Comparison of crystals of two elements by calculated densities of states near the Fermi level

Listed below are the densities of states near the Fermi level of 11 crystals of two elements, as calculated with N12-SX in VASP 6.6.1. The geometries used here had been obtained beforehand by relaxation with r2SCAN. No calculation is required for the mean atomic mass, which is determined by the formula.

| crystal | DOS within 0.2 eV of the Fermi level (states/eV per atom) | mean atomic mass (u) |
|---|---|---|
| V7Pt (Im-3m) | 0.64 | 69.0 |
| BaSi2 (CdI2 type) | 0.22 | 64.5 |
| GaCo (CsCl type) | 0.26 | 64.3 |
| NbSi (Cmcm) | 0.40 | 60.5 |
| VGa (P4/mmm) | 0.36 | 60.3 |
| ZrSi (Cmcm) | 0.20 | 59.7 |
| V7Rh (Im-3m) | 0.84 | 57.4 |
| V7Ru (Im-3m) | 0.96 | 57.2 |
| MnSi (CsCl type) | 0.67 | 41.5 |
| Al2Cu (I4_1/amd) | 0.26 | 39.2 |
| Al2Cu (I4/mcm) | 0.28 | 39.2 |

For the crystals considered here, mean atomic mass and density of states near the Fermi level vary largely independently of each other. For the remaining crystals the mean density of states near the Fermi level is 0.33 states/eV per atom, whereas for the 4 crystals that contain vanadium it is 0.70 states/eV per atom. The highest density of states near the Fermi level in the table is found for V7Ru (0.96 states/eV per atom), and the lowest density of states near the Fermi level for ZrSi (0.20 states/eV per atom).